This table covers 15 crystals that contain nitrogen. For each, it gives the Drude plasma energy and density, calculated with r2SCAN in VASP.

\begin{tabular}{lrr}
\hline
crystal & Drude plasma energy (eV) & density (g/cm³) \\
\hline
Ti2N (rutile) & 3.9 & 4.9 \\
TiN (rock salt) & 7.8 & 5.4 \\
ZrN (rock salt) & 8.9 & 7.2 \\
Zr2NbCN2 (I4mm) & 6.5 & 7.3 \\
ZrNb2CN2 (Imm2) & 6.6 & 7.7 \\
ZrHfTi2N2 (Amm2) & 3.7 & 7.8 \\
AlWCN (P3m1) & 3.0 & 8.3 \\
ZrTi2WN2 (Amm2) & 3.7 & 8.4 \\
Mo2N (rutile) & 4.2 & 9.2 \\
Zr2WN3 (P-3m1) & 7.2 & 10.0 \\
VWCN (R3m) & 5.2 & 11.0 \\
Hf2VCN2 (P3m1) & 4.2 & 11.4 \\
HfTaNbN3 (I4mm) & 7.6 & 12.4 \\
Hf2TaN (Cmmm) & 4.1 & 14.2 \\
RuWN (P4/nmm) & 5.9 & 14.3 \\
\hline
\end{tabular}

For Drude plasma energy, ZrN stands at the top with 8.9 eV. AlWCN stands at the bottom with 3.0 eV. Drude plasma energy and density vary without a clear pattern across the table.